**Table of minimum direct gaps for crystals that contain indium**

For 14 crystals that contain indium, the minimum direct gaps were calculated with G0W0@r2SCAN using VASP. The results are given in the table below. The geometries used here were taken from earlier relaxations with r2SCAN. The values of mean atomic mass were taken from the formulas and were not part of the computed results.

| crystal | mean atomic mass (u) | minimum direct gap (eV) |
|---|---|---|
| HfInAu (half-Heusler) | 163 | 1.296 |
| ZrInAu (half-Heusler) | 134 | 0.986 |
| TiInAu (half-Heusler) | 120 | 1.355 |
| GaIn6As7 (R3) | 92 | 0.378 |
| In6SbAsP4 (C222) | 84 | 0.717 |
| GaIn4As2P3 (Imm2) | 77 | 0.971 |
| InCu2BSe4 (I-4) | 71 | 1.292 |
| GaIn6P7 (R3) | 70 | 1.478 |
| AlGa4In3N8 (Pm) | 48 | 1.736 |
| Sc2GaIn2N5 (R-3m) | 46 | 2.612 |
| YSc2InN4 (C2/m) | 44 | 2.139 |
| Sc2In2BN5 (R3m) | 40 | 2.176 |
| KInP2S7 (C2) | 40 | 3.740 |
| Sc2AlInN4 (C2/m) | 36 | 3.068 |

- In most cases, a larger minimum direct gap was accompanied by a lower mean atomic mass.
- Compared with In6SbAsP4, HfInAu had a larger minimum direct gap (1.296 eV against 0.717 eV) but a higher mean atomic mass (163 u against 84 u), contrary to the trend.
- For HfInAu and InCu2BSe4, the minimum direct gap was almost equal, 1.296 eV versus 1.292 eV, while the mean atomic mass was 163 u for HfInAu and 71 u for InCu2BSe4.
- With 3.740 eV, KInP2S7 showed the largest minimum direct gap of all entries. At the other end, the minimum direct gap of GaIn6As7 was 0.378 eV.
- The minimum direct gap showed no steady trend down the group, as the series TiInAu 1.355 eV, ZrInAu 0.986 eV, HfInAu 1.296 eV illustrates.